### Table of Young's modulus, Debye temperature, longitudinal speed of sound and heat capacity at 300 K for crystals that contain silicon

These are calculated values, not measured ones: Young's modulus, Debye temperature, longitudinal speed of sound and heat capacity at 300 K for 12 crystals that contain silicon, computed with PBEsol using Quantum ESPRESSO.

```
crystal,Young's modulus (GPa),elastic Debye temperature (K),longitudinal speed of sound (km/s),isobaric heat capacity at 300 K (J/(K·mol of atoms))
SrCd2Si2 (I4/mmm),73.3,267,4.207,24
V3Si (Pm-3n),99.2,351,6.527,23
BaSi2 (P4_332),88.5,324,4.943,23
Mo3Si (Pm-3n),359.0,540,7.063,23
LaAlSi (I4_1md),144.0,410,5.825,23
TaSi2 (I4/mmm),354.3,545,6.539,22
Li2Al2SiGe (P-4m2),122.9,558,7.017,22
LiAlSi (half-Heusler),128.6,665,8.303,21
ZrSiO (P4/nmm),298.7,643,7.768,21
Si7Ge (P-4m2),148.6,567,7.897,20
HfSiO4 (I4_1/amd),282.9,596,7.357,17
Si2GeSnO8 (Cmmm),363.0,799,8.885,17
```

There is a tendency for the Young's modulus to be higher where the longitudinal speed of sound is higher. LiAlSi has a higher longitudinal speed of sound than TaSi2 (8.303 km/s vs. 6.539 km/s), yet the Young's modulus of LiAlSi is lower: 128.6 GPa vs. 354.3 GPa. For the 3 crystals that contain oxygen, the mean Young's modulus comes to 314.9 GPa, compared with 168.7 GPa for all other entries.